### Crystals of space group R3m that contain nitrogen: calculated density, maximum zone-centre phonon frequency without LO shift and minimum optical phonon frequency

I ran PET-OMat-S calculations in UPET for 11 crystals of space group R3m that contain nitrogen, and the table below gives the density, maximum zone-centre phonon frequency without LO shift and minimum optical phonon frequency that came out of them.

```
crystal     density (g/cm³)  max. phonon at Γ, no LO shift (cm⁻¹)  min. optical phonon at Γ (cm⁻¹)
GaIn3As3N             5.391                                   478                            −46.6
Li2Cd2SbN             5.433                                   486                            −90.3
Ge3N2                 5.764                                   519                            −78.2
ZrTa2Nb2N5           10.541                                   525                             74.9
TiTa2Nb2N5           10.343                                   528                             72.4
HfTa2Nb2N5           11.921                                   536                             67.7
YSc2In2N5             6.235                                   597                             77.1
Y3Sc3AlN7             5.021                                   615                             71.7
HfSiCN                9.417                                   681                             32.6
AlBN2                 3.277                                  1001                            308.9
CdSiN2                5.585                                  1039                            112.9
```

The maximum zone-centre phonon frequency without LO shift and the minimum optical phonon frequency broadly go together here, so that a higher maximum zone-centre phonon frequency without LO shift usually comes with a higher minimum optical phonon frequency. Not every pair fits, though. HfSiCN has a maximum zone-centre phonon frequency without LO shift of 681 cm⁻¹ and ZrTa2Nb2N5 one of 525 cm⁻¹, so HfSiCN is the one with the higher maximum zone-centre phonon frequency without LO shift, and still its minimum optical phonon frequency of 32.6 cm⁻¹ is lower than the 74.9 cm⁻¹ of ZrTa2Nb2N5.

Take TiTa2Nb2N5 72.4 cm⁻¹, ZrTa2Nb2N5 74.9 cm⁻¹, HfTa2Nb2N5 67.7 cm⁻¹, where one element moves down its group and the rest stay the same. The minimum optical phonon frequency changes direction along the way. AlBN2 comes out with the highest minimum optical phonon frequency in the table (308.9 cm⁻¹), and Li2Cd2SbN with the lowest minimum optical phonon frequency (−90.3 cm⁻¹).

In the phonon table, any negative frequency should be read as an imaginary one. Where one appears, the structure is not stable in this form.